The table below lists the mean nearest-neighbour distance and band gap of 10 crystals that contain chlorine, calculated with vdW-DF-cx in SIESTA 5.4.2.

| crystal | mean nearest-neighbour distance (Å) | band gap (eV) |
|---|---|---|
| CaTiCl2O2 (Pmm2) | 2.1919 | 1.37 |
| WMoN2Cl2 (P-6m2) | 2.2887 | 0.00 |
| TiBr2Cl2 (P2) | 2.3376 | 1.68 |
| NiCl2 (CdI2 type) | 2.3771 | 0.79 |
| ScVCl6 (P-31m) | 2.3927 | 0.00 |
| LiAgCl2 (R3m) | 2.4413 | 2.54 |
| VSbCl (P3m1) | 2.5164 | 0.00 |
| Ti2I3Cl3 (Pm) | 2.5408 | 0.00 |
| NbSbCl (P3m1) | 2.6696 | 0.00 |
| BiSCl (P6_3mc) | 2.8164 | 1.53 |

For these crystals, knowing the mean nearest-neighbour distance gives little indication of the band gap.